This table gives the change in volume per atom and maximum atomic spin moment of 10 aluminium-doped crystals that contain oxygen as calculated with PBEsol in VASP 6.6.1.

| crystal | crystal structure | defect | change in volume (%) | max. spin moment of an atom (μB) |
|---|---|---|---|---|
| MgTiO3 | R-3 | Al-doped, cell of 40 atoms | -1.2 | 0.1 |
| VO2 | P4_2/mnm | Al-doped, cell of 24 atoms | -1.0 | 1.0 |
| CrO2 | P4_2/mnm | Al-doped, cell of 24 atoms | -0.8 | 2.0 |
| HfGeO4 | I4_1/a | Al-doped, cell of 24 atoms | -0.1 | 0.1 |
| Li4GeO4 | Cmcm | Al-doped, cell of 36 atoms | -0.1 | 0.2 |
| V2Pb3O8 | C2 | Al-doped, cell of 26 atoms | 0.5 | 0.3 |
| ZrSiO4 | F-43m | Al-doped, cell of 24 atoms | 2.7 | 0.1 |
| SiGe3O8 | C2 | Al-doped, cell of 24 atoms | 3.0 | 0.2 |
| Si2GeSnO8 | P1 | Al-doped, cell of 24 atoms | 4.0 | 0.2 |
| SiGeSn2O8 | C2 | Al-doped, cell of 24 atoms | 4.1 | 0.2 |

In the change in volume per atom column, the top value is found for Al-doped SiGeSn2O8 and the bottom value for Al-doped MgTiO3, 4.1 % and -1.2 % respectively. In these data the change in volume per atom does not follow the maximum atomic spin moment in any evident way. Splitting the table into the 4 crystals that contain silicon and the rest gives mean change in volume per atom values of 3.5 % and -0.5 %.